## Crystals of three elements compared by density, volume per atom, density of states near the Fermi level and Fermi velocity

For 7 crystals of three elements, the table gives density, volume per atom, density of states near the Fermi level and Fermi velocity. The values come from r2SCAN calculations that I run in VASP.

```
crystal,structure,density (g/cm³),volume per atom (Å³),DOS within 0.2 eV of the Fermi level (states/eV per atom),mean Fermi velocity (×10⁵ m/s)
MnNiSb,half-Heusler,7.6,17.04,0.3,7.8
Pt2TeSe,P4/mmm,12.5,19.84,0.5,11.2
TiNbMo2,Imm2,8.5,16.32,0.8,4.3
ZrTiN2,R-3m,6.4,10.82,0.4,6.7
AlRuMo2,Heusler,8.9,14.88,1.2,3.5
CaMg2Pb,P4/mmm,4.4,27.80,0.5,7.1
TaNiSi,half-Heusler,10.0,14.88,0.7,4.0
```

As a rule, though not a strict one, a crystal with a higher Fermi velocity also has a larger volume per atom. Against this tendency, ZrTiN2 has a higher Fermi velocity than AlRuMo2 (6.7 ×10⁵ m/s against 3.5 ×10⁵ m/s) and yet a smaller volume per atom (10.82 Å³ against 14.88 Å³).